## Data set on films that contain scandium: mean nearest-neighbour distance, electron affinity and band gap

This section reports the mean nearest-neighbour distance, electron affinity and band gap of 7 films that contain scandium. The values were calculated with VASP, using PBE.

```
crystal        crystal structure                     film  mean nearest-neighbour distance (Å)  electron affinity (eV)  band gap (eV)
ScAlInN3(001)                  –  13 Å, In at the surface                                2.123                   2.933           0.38
ScAlN2(11-20)                R3m                   11.5 Å                                1.931                   2.228           1.89
Sc4InN5(100)                I4/m                   14.4 Å                                2.169                   2.760           1.12
Sc5AlN6(100)                C2/m                   14.1 Å                                2.135                   2.955           0.20
Sc2BiN3(010)                Immm                    4.8 Å                                2.140                   1.872           1.71
Sc5InN6(010)                C2/m                    9.7 Å                                2.128                   2.897           0.72
YScInN3(010)                   –    7 Å, Y at the surface                                2.297                   2.697           1.19
```

When the crystals are compared in pairs, the one with the larger band gap usually has the smaller electron affinity. This does not hold for ScAlN2(11-20) compared with Sc2BiN3(010). With a larger band gap, 1.89 eV versus 1.71 eV, ScAlN2(11-20) nonetheless has a larger electron affinity, 2.228 eV versus 1.872 eV.